**Computed density and mean nearest-neighbour distance in crystals of space group P-3m1 that contain selenium**

The density and mean nearest-neighbour distance shown below were computed for 12 crystals of space group P-3m1 that contain selenium using rev-vdW-DF2 in VASP. Unlike the other columns, the mean atomic mass is fixed by the formula and needs no calculation.

| crystal | density (g/cm³) | mean nearest-neighbour distance (Å) | mean atomic mass (u) |
|---|---|---|---|
| ZrHfSe4 | 6.486 | 2.6853 | 97.6 |
| In2SeS2 | 4.507 | 2.5131 | 74.5 |
| W2SeS3 | 8.070 | 2.4393 | 90.5 |
| Sc2Ge2Se5 | 4.951 | 2.7205 | 70.0 |
| HfMo2Se6 | 7.279 | 2.5941 | 93.8 |
| SbSe | 5.994 | 2.8727 | 100.4 |
| Al2SeS2 | 2.925 | 2.2780 | 39.4 |
| In2TeSe | 5.474 | 2.7671 | 109.1 |
| HfTiSe4 | 6.491 | 2.6194 | 90.4 |
| Zr3Te2Se4 | 5.863 | 2.7659 | 93.9 |
| Ga2SeS2 | 4.113 | 2.3317 | 56.5 |
| WMoSe4 | 8.022 | 2.5427 | 99.3 |

The largest mean nearest-neighbour distance in the table belongs to SbSe (2.8727 Å), and the smallest to Al2SeS2 (2.2780 Å). On the whole, the mean atomic mass is higher where the mean nearest-neighbour distance is larger, although the trend is not strict.

Among the departures from this tendency is Sc2Ge2Se5. Its mean nearest-neighbour distance of 2.7205 Å exceeds the 2.5427 Å of WMoSe4, whereas its mean atomic mass (70.0 u) is lower than the 99.3 u found for WMoSe4. The series Al2SeS2 2.2780 Å, Ga2SeS2 2.3317 Å, In2SeS2 2.5131 Å shows the mean nearest-neighbour distance rising at every step as one element descends its group.